Table of mean nearest-neighbour distance, density and net spin moment per atom, crystals of space group R-3m

Calculations with PBEsol in CP2K were carried out for 6 crystals of space group R-3m. The table gives the resulting mean nearest-neighbour distance, density and net spin moment per atom. The mean atomic mass listed in the table is not a calculated result. It follows directly from the chemical formula.

```
crystal    mean nearest-neighbour distance (Å)  density (g/cm³)  mean atomic mass (u)  net moment per atom (μB)
MgNi4O8                                   1.91            4.790                    30                     0.151
Ru3Pb2Se2                                 2.57           10.422                   125                     0.184
NiPt                                      2.61           16.066                   127                     0.503
NaCrO2                                    2.10            4.367                    27                     0.750
FeRu                                      2.59           10.446                    78                     1.032
FePd                                      2.65           10.053                    81                     1.606
```

On the whole, the mean nearest-neighbour distance is larger where the net spin moment per atom is larger, though the tendency is not strict. Comparing NaCrO2 with Ru3Pb2Se2 gives a counterexample. The net spin moment per atom is larger for NaCrO2 (0.750 μB against 0.184 μB), while the mean nearest-neighbour distance is smaller (2.10 Å against 2.57 Å). The largest mean nearest-neighbour distance in the table belongs to FePd, at 2.65 Å. The smallest belongs to MgNi4O8, at 1.91 Å.